# Table of elastic constant C12, shear modulus, minimum optical phonon frequency and Debye temperature for crystals that contain cobalt

This table covers 16 crystals that contain cobalt. For each crystal it gives elastic constant C12, shear modulus, minimum optical phonon frequency and Debye temperature, as calculated with SevenNet-l3i5 in SevenNet.

| crystal | structure | C12 (GPa) | shear modulus (GPa) | min. optical phonon at Γ (cm⁻¹) | elastic Debye temperature (K) |
|---|---|---|---|---|---|
| Ba2CoNiTe4 | P4mm | 34 | 12.77 | 24 | 153.39 |
| AlInFe2Co4 | P4/nmm | 108 | 57.87 | 75 | 385.77 |
| Ba2TaCoO6 | P4/mmm | 109 | 67.72 | -75 | 418.75 |
| CoAgAs2 | P-3m1 | 115 | 16.07 | 67 | 190.13 |
| CoPt2Si6 | P-3m1 | 122 | 20.14 | 39 | 223.11 |
| Co2NiPtSi8 | R3m | 131 | 28.85 | 46 | 308.62 |
| Ti3TaCo8 | R3m | 140 | 66.64 | 53 | 395.35 |
| CoNiRuSi6 | I4mm | 141 | 31.58 | 119 | 347.26 |
| Al4CoIr2 | R-3m | 151 | 44.11 | 69 | 305.64 |
| CoPtSi | half-Heusler | 152 | 36.65 | 173 | 253.95 |
| Co2NiSn | P4/mmm | 156 | 60.75 | 117 | 360.80 |
| AlCoRu | half-Heusler | 157 | 23.50 | 177 | 254.65 |
| Co12W | Im-3 | 161 | 30.71 | 86 | 264.06 |
| Co6NiPt | P-6m2 | 167 | 70.32 | 45 | 374.73 |
| InCoO3 | cubic perovskite | 222 | 59.01 | -169 | 443.99 |
| Co2RhIr | P3m1 | 225 | 100.95 | 84 | 392.13 |

Of the crystals in the table, Co2RhIr has the highest shear modulus, at 100.95 GPa. The lowest shear modulus belongs to Ba2CoNiTe4, at 12.77 GPa. Where the shear modulus is higher, the Debye temperature is usually higher too. The tendency fails for Co6NiPt and InCoO3. The shear modulus is 70.32 GPa for Co6NiPt and 59.01 GPa for InCoO3. The Debye temperature is 374.73 K for Co6NiPt and 443.99 K for InCoO3, so that of Co6NiPt is lower. Split the table by whether the crystals contain silicon. The 4 that do have a mean shear modulus of 29.30 GPa. The others have a mean of 50.87 GPa.

Negative entries in the table denote imaginary phonon frequencies. Such a frequency shows that the structure is unstable in the form given. Calculations of this kind do not show whether all of these crystals can be made. Some of them exist only on paper.